Exercise: density, minimum direct gap and volume per atom for a set of crystals that contain oxygen

For this exercise we take 10 crystals that contain oxygen and tabulate their density, minimum direct gap and volume per atom. Every value was calculated with optB86b-vdW, using VASP.

| crystal | density (g/cm³) | minimum direct gap (eV) | volume per atom (Å³) |
|---|---|---|---|
| HfSn3O8 (Cmmm) | 8.331 | 1.0 | 11.0 |
| SnO (Pmn2_1) | 6.000 | 2.0 | 18.6 |
| HfO2 (rutile) | 9.312 | 3.9 | 12.5 |
| WO3 (P6/mmm) | 6.314 | 1.3 | 15.2 |
| SrHfO3 (cubic perovskite) | 7.490 | 4.1 | 13.9 |
| H10C15O2 (P-1) | 1.493 | 1.7 | 9.2 |
| KNbO3 (R-3) | 3.950 | 4.0 | 15.1 |
| SrCu2O2 (I4_1/amd) | 5.599 | 1.9 | 14.6 |
| TaVO5 (P2_1/m) | 5.690 | 1.7 | 13.0 |
| LiNbO3 (R-3) | 4.426 | 3.9 | 11.1 |

The density does not follow the minimum direct gap in any obvious way here. The 3 crystals that contain hafnium have a mean density of 8.378 g/cm³, while the others average 4.782 g/cm³.